# Computed volume per atom, net spin moment per atom and band gap on the k-point mesh of crystals that contain copper

Listed here are 9 crystals that contain copper together with their volume per atom, net spin moment per atom and band gap on the k-point mesh. The calculations used PBE+U as implemented in VASP 6.6.1. A gap below 0.1 eV counts as zero.

```
crystal             volume per atom (Å³)  net moment per atom (μB)  gap on the k-point mesh (eV)
Cs2Mn3CuF12 (R-3m)                 16.82                       0.7                          0.00
CoCuGeO4 (Imma)                    10.69                       0.3                          0.00
Mn2CuF6 (P4_2/mnm)                 12.97                       1.0                          0.00
Sr3CrCuO6 (C2/c)                   14.05                       0.0                          0.24
AlNiCuF6 (P321)                    11.51                       0.2                          0.38
FeCu5O4 (Aea2)                     12.74                       0.0                          0.51
Rb2V2CuO7 (Cc)                     20.45                       0.0                          0.91
FeCuF3 (P2_1/c)                    13.12                       0.0                          0.95
Cs2VCuO4 (Cmc2_1)                  21.12                       0.0                          1.99
```

As a rule, the entries with a larger band gap on the k-point mesh are those with a smaller net spin moment per atom. The trend does not hold for AlNiCuF6 and Sr3CrCuO6. Although the band gap on the k-point mesh of AlNiCuF6 is larger (0.38 eV versus 0.24 eV), its net spin moment per atom is larger (0.2 μB versus 0.0 μB).